# Crystals of space group R3m: band gaps

I ran PBE+D3(BJ) calculations in Quantum ESPRESSO on 19 crystals of space group R3m, and the table below collects their band gaps. Structures had been relaxed with PBEsol prior to these runs. The mean atomic mass needs no calculation. It is fixed by the formula.

<table>
<tr><th>crystal</th><th>band gap (eV)</th><th>mean atomic mass (u)</th></tr>
<tr><td>Zn4CdS5</td><td>1.66</td><td>53.4</td></tr>
<tr><td>ZnCdAsI</td><td>0.00</td><td>94.9</td></tr>
<tr><td>Cs4NaLiGa2Cl12</td><td>3.26</td><td>56.3</td></tr>
<tr><td>Al2AsP</td><td>1.37</td><td>40.0</td></tr>
<tr><td>GaInP2</td><td>0.74</td><td>61.6</td></tr>
<tr><td>SnC</td><td>0.89</td><td>65.4</td></tr>
<tr><td>MgZnO2</td><td>1.77</td><td>30.4</td></tr>
<tr><td>Mg2TeS</td><td>1.48</td><td>52.1</td></tr>
<tr><td>Ga2In2AsP3</td><td>0.15</td><td>67.1</td></tr>
<tr><td>HgCdTe2</td><td>0.00</td><td>142.1</td></tr>
<tr><td>GaInN2</td><td>0.27</td><td>53.1</td></tr>
<tr><td>GaInSb2</td><td>0.00</td><td>107.0</td></tr>
<tr><td>GaAlP2</td><td>1.53</td><td>39.7</td></tr>
<tr><td>Al2In3P5</td><td>1.24</td><td>55.3</td></tr>
<tr><td>AlIn3N4</td><td>0.17</td><td>53.4</td></tr>
<tr><td>GaInAs2</td><td>0.00</td><td>83.6</td></tr>
<tr><td>SiC</td><td>1.86</td><td>20.0</td></tr>
<tr><td>InAgTeS</td><td>0.00</td><td>95.6</td></tr>
<tr><td>Ga4As3P</td><td>0.74</td><td>66.8</td></tr>
</table>

- Replacing one element by the next in its group does not move the band gap in a single direction: GaInN2 0.27 eV, GaInP2 0.74 eV, GaInAs2 0.00 eV, GaInSb2 0.00 eV.
- Where the band gap is larger, the mean atomic mass is usually lower.
- I note an exception in Cs4NaLiGa2Cl12 and Al2AsP. The band gap is 3.26 eV for Cs4NaLiGa2Cl12 and 1.37 eV for Al2AsP, and the mean atomic mass is 56.3 u and 40.0 u, so the mean atomic mass of Cs4NaLiGa2Cl12 is higher.